# Point defects in crystals that contain nitrogen: maximum atomic spin moment and gap between filled and empty levels

Calculations with HSE06@PBE in GPAW gave the maximum atomic spin moment and gap between filled and empty levels of the 14 point defects in crystals that contain nitrogen in this table. All crystal structures had first been relaxed with PBEsol.

| crystal | crystal structure | defect | max. spin moment of an atom (μB) | gap between filled and empty levels (eV) |
|---|---|---|---|---|
| Ge3Sn3N8 | Pm | 6.25% C | 0.235 | 1.6 |
| P3N5 | Imm2 | C-doped, cell of 32 atoms | 0.199 | 1.5 |
| B3PC6N2 | P1 | O-doped, cell of 48 atoms | 0.200 | 1.2 |
| Hf3Ge3N8 | R3 | N vacancy (next to 1 Ge and 2 Hf), cell of 27 atoms | 0.201 | 0.7 |
| Mg2SiGeN4 | Pc | Bi-doped, cell of 32 atoms | 0.106 | 1.0 |
| MgGeN2 | P3m1 | Mg vacancy, cell of 35 atoms | 0.205 | 1.2 |
| SrSi6N8 | Imm2 | 6.25% C | 0.209 | 1.9 |
| Zr3Si3N8 | R3 | N vacancy (next to 2 Si), cell of 27 atoms | 0.101 | 0.9 |
| BN | – | Si-doped, sheet, cell of 32 atoms | 0.248 | 2.0 |
| Al3NO3 | R-3m | N vacancy, cell of 55 atoms | 0.179 | 1.2 |
| YAl3N4 | Cm | 6.25% C | 0.207 | 1.6 |
| Si3Ge2SnN8 | Pm | 6.25% C | 0.233 | 2.0 |
| Zr3Ge3N8 | R3 | Ge vacancy, cell of 27 atoms | 0.180 | 0.8 |
| Si3N4 | P31c | Ge-doped, cell of 28 atoms | 0.184 | 1.4 |

The maximum atomic spin moment of the Mg vacancy in MgGeN2, 0.205 μB, is close to that of SrSi6N8 with 6.25% C, 0.209 μB. The gap between filled and empty levels is not: 1.2 eV for the Mg vacancy in MgGeN2, 1.9 eV for SrSi6N8 with 6.25% C. Crystals with a larger maximum atomic spin moment mostly have a larger gap between filled and empty levels. The tendency does not hold for the N vacancy in Hf3Ge3N8 against the N vacancy in Al3NO3. With a maximum atomic spin moment of 0.201 μB against 0.179 μB, the N vacancy in Hf3Ge3N8 still has a gap between filled and empty levels of 0.7 eV, which is smaller than the 1.2 eV of the N vacancy in Al3NO3.